Computed Debye temperature, Young's modulus and minimum optical phonon frequency for a set of crystals of space group Pmm2

For 12 crystals of space group Pmm2, the Debye temperature, Young's modulus and minimum optical phonon frequency given below were obtained from PET-OMat-S calculations performed with UPET 0.3.1.

```
crystal      elastic Debye temperature (K)  Young's modulus (GPa)  min. optical phonon at Γ (cm⁻¹)
Ca2NbFeO6                            448.4                  109.0                               62
Mg2Cd2Te3S                           186.2                   37.2                               34
Fe2NiPd                              364.1                  156.1                              108
ScZrHf2                              284.9                  133.7                               83
Fe2Ni2PdPt3                          336.4                  207.4                               85
TiWO5                                493.9                  178.7                               36
CaMgAsBr                             161.8                   18.0                               60
CoNiCuIr                             397.5                  248.7                              117
GaTlAsP                              241.4                   71.8                               43
TaCrMo2P4                            532.2                  303.4                               83
GaInAsP                              298.6                   84.6                               69
TaVMo2P4                             537.1                  304.4                               84
```

The minimum optical phonon frequency ranges from 34 cm⁻¹ for Mg2Cd2Te3S to 117 cm⁻¹ for CoNiCuIr. The Young's modulus tends to be higher where the minimum optical phonon frequency is higher, although the trend is not strict. One departure from the trend involves GaInAsP and TiWO5: GaInAsP has the higher minimum optical phonon frequency of the two (69 cm⁻¹ versus 36 cm⁻¹) but the lower Young's modulus (84.6 GPa versus 178.7 GPa). A similar minimum optical phonon frequency does not imply a similar Young's modulus, as ScZrHf2 (83 cm⁻¹, 133.7 GPa) and TaVMo2P4 (84 cm⁻¹, 304.4 GPa) show.